Bulk modulus, Poisson's ratio and density for crystals of four elements

Below are bulk modulus, Poisson's ratio and density of 10 crystals of four elements. All values were calculated with PBEsol in the unnamed code.

```
crystal      structure  bulk modulus (GPa)  Poisson's ratio  density (g/cm³)
LiCoIrSi         F-43m               218.9            0.270            10.83
NbAlCoRh          P4mm               219.3            0.296             8.75
LaYGa2O6        P4/mmm               197.5            0.270             6.87
Ti2TaSi4Ge2       C222               159.5            0.176             6.80
Ag2HgSnSe4       I-42m                53.5            0.385             6.46
Cd6Te3Se2S        P31m                46.4            0.361             5.67
Sr2ScNbO6       P4/mmm               161.6            0.265             5.17
BeCd3Se2S2        Cmm2                62.6            0.341             5.10
CaInAsO         P6_3mc                59.8            0.284             4.89
BaLi2GeSe4       I-42m                36.4            0.281             4.50
```

- Of all crystals here, LiCoIrSi has the highest density and BaLi2GeSe4 the lowest.
- A higher bulk modulus is mostly found in crystals whose density is higher.
- Ag2HgSnSe4 does not fit this trend. Its density is higher than that of Sr2ScNbO6 (6.46 g/cm³ against 5.17 g/cm³), yet its bulk modulus is lower (53.5 GPa against 161.6 GPa).
- A further exception: Cd6Te3Se2S has a higher density than BeCd3Se2S2, 5.67 g/cm³ against 5.10 g/cm³, but its bulk modulus is lower, 46.4 GPa against 62.6 GPa.
- Averaged over the 4 crystals that contain selenium, the density is 5.43 g/cm³. The remaining crystals average 7.22 g/cm³.

Some of these crystals exist only on paper. Calculations like these do not tell whether all of them can be made.